I calculated the mean nearest-neighbour distance and surface energy of 9 films with (001) faces that contain oxygen with PBEsol in GPAW 26.7.0. The results are in the table.

| crystal | crystal structure | film | mean nearest-neighbour distance (Å) | surface energy (J/m²) |
|---|---|---|---|---|
| CaMoO4(001) | I4_1/a | 8.5 Å | 1.8654 | 0.5 |
| CdO(001) | rock salt | 14.1 Å | 2.3379 | 0.7 |
| Al2O3(001) | C2/m | 5.5 Å | 1.7590 | 1.2 |
| HfGeO4(001) | I4_1/a | 10.5 Å | 1.8444 | 1.2 |
| Al2Ge2O7(001) | C2/c | 4.6 Å | 1.7146 | 1.4 |
| TiGe2O6(001) | C2/c | 7.9 Å | 1.7692 | 1.6 |
| SiGeO4(001) | P2_1 | 21.1 Å | 1.6662 | 1.6 |
| MgZn2O3(001) | Immm | 18.0 Å | 2.0864 | 1.8 |
| RuO2(001) | Pa-3 | 7.2 Å | 1.9038 | 1.8 |

I see no clear link between the mean nearest-neighbour distance and the surface energy here. CaMoO4(001) and HfGeO4(001) show that a similar mean nearest-neighbour distance need not mean a similar surface energy: 1.8654 Å and 1.8444 Å, but 0.5 J/m² and 1.2 J/m².